Effective electron mass and band gap across crystals that contain rubidium

This brief covers 8 crystals that contain rubidium. The effective electron mass and band gap in the table come from my WC calculations in GPAW. All calculations start from structures relaxed with r2SCAN. The column for mean atomic mass is derived from each formula, not computed.

\begin{tabular}{lrrrr}
\hline
crystal & structure & electron mass (mₑ) & band gap (eV) & mean atomic mass (u) \\
\hline
RbKH2 & P4/mmm & 0.5 & 2.73 & 31.6 \\
CsRbH2 & P4/mmm & 0.5 & 2.03 & 55.1 \\
RbNaH2 & P4/mmm & 0.5 & 1.97 & 27.6 \\
RbNaO2 & Pmmn & 0.9 & 1.84 & 35.1 \\
RbLiH2 & P4/mmm & 0.6 & 1.76 & 23.6 \\
CsRb6Na5O12 & Pmm2 & 2.5 & 1.44 & 39.7 \\
Cs5Rb6NaO12 & Pmm2 & 0.8 & 1.37 & 58.0 \\
CsRb3Na2O6 & Pmm2 & 1.7 & 0.92 & 44.3 \\
\hline
\end{tabular}

As a rule, the band gap is smaller where the effective electron mass is larger, with some exceptions. I note an exception in RbNaO2 and RbLiH2. The effective electron mass is 0.9 mₑ for RbNaO2 and 0.6 mₑ for RbLiH2, and the band gap is 1.84 eV and 1.76 eV, so the band gap of RbNaO2 is larger. Down the group, the band gap grows step by step: RbLiH2 1.76 eV, RbNaH2 1.97 eV, RbKH2 2.73 eV.